## Formation energy and band gap of crystals of space group R3m that contain lead

The table below lists the formation energy and band gap of 18 crystals of space group R3m that contain lead, and every value in it was calculated with PBE in the unnamed plane-wave code.

```
crystal	formation energy (eV/atom)	band gap (eV)
ZnPbTe2	-0.31	0.69
ZnPbTeSe	-0.40	0.94
SnPb4Te2Se3	-0.47	0.43
ZnPbSeS	-0.56	1.15
Si5Pb3	0.38	0.00
SnPbSeS	-0.49	0.15
Si9Pb	0.16	0.00
GePb2C	0.99	0.00
Ge2SnPb	0.15	0.00
SiPb3	0.39	0.00
Pb4TeSeS2	-0.51	0.54
CdPbTeS	-0.40	0.33
MgPb4Te2Se3	-0.59	0.47
SiGe2Pb	0.24	0.00
Zn2Pb2Te3Se	-0.36	0.78
Hg2Pb2SeS3	-0.25	0.50
BaTi2PbO6	-2.70	2.66
Si6PbC7	0.11	0.16
```

In most cases, the crystal with the higher formation energy of a pair is also the one whose band gap is smaller, so one property tends to fall as the other rises. We should not expect the rule to hold for every pair. For ZnPbTe2 and SnPbSeS, the formation energy values are -0.31 eV/atom and -0.49 eV/atom, so ZnPbTe2 has the higher one, but the band gap values are 0.69 eV and 0.15 eV, and the band gap of ZnPbTe2 is larger.